Crystals that contain cadmium, with calculated minimum optical phonon frequency, minimum direct gap and static permittivity

Each row holds one of 9 crystals that contain cadmium. The columns give the minimum optical phonon frequency, minimum direct gap and static permittivity, calculated with r2SCAN in the unnamed plane-wave code.

| crystal | structure | min. optical phonon at Γ (cm⁻¹) | minimum direct gap (eV) | static relative permittivity |
|---|---|---|---|---|
| MgCd5S6 | Cm | 43.77 | 1.890 | 8.49 |
| CaMg2ZnCd2S6 | Cm | 45.57 | 2.643 | 7.73 |
| ZnCd3Se2S2 | Cmm2 | 47.25 | 1.365 | 9.60 |
| BeCd3Se2S2 | Cmm2 | 49.87 | 1.782 | 9.47 |
| Be5CdTe6 | P31m | 56.71 | 2.752 | 8.73 |
| Y2CdS4 | spinel | 60.63 | 1.576 | 12.97 |
| AlGaCdSe4 | I-4 | 64.78 | 2.391 | 9.20 |
| CdSiP2 | I-42d | 69.37 | 1.604 | 12.12 |
| Cd2SiGeN4 | I-4 | 122.61 | 2.044 | 11.21 |

The minimum direct gap ranges from 1.365 eV for ZnCd3Se2S2 to 2.752 eV for Be5CdTe6. As a rule, a higher static permittivity comes with a smaller minimum direct gap. The trend is clear but not strict.

AlGaCdSe4 and MgCd5S6 go against this tendency. AlGaCdSe4 has the higher static permittivity of the two (9.20 against 8.49). Yet its minimum direct gap is larger (2.391 eV against 1.890 eV). The comparison of CdSiP2 with ZnCd3Se2S2 gives another counterexample. For static permittivity, the values are 12.12 for CdSiP2 and 9.60 for ZnCd3Se2S2, so the static permittivity of CdSiP2 is higher. For minimum direct gap, the values are 1.604 eV for CdSiP2 and 1.365 eV for ZnCd3Se2S2, so the minimum direct gap of CdSiP2 is larger.

Some crystals in this list exist only on paper. The calculations do not show whether they can be made.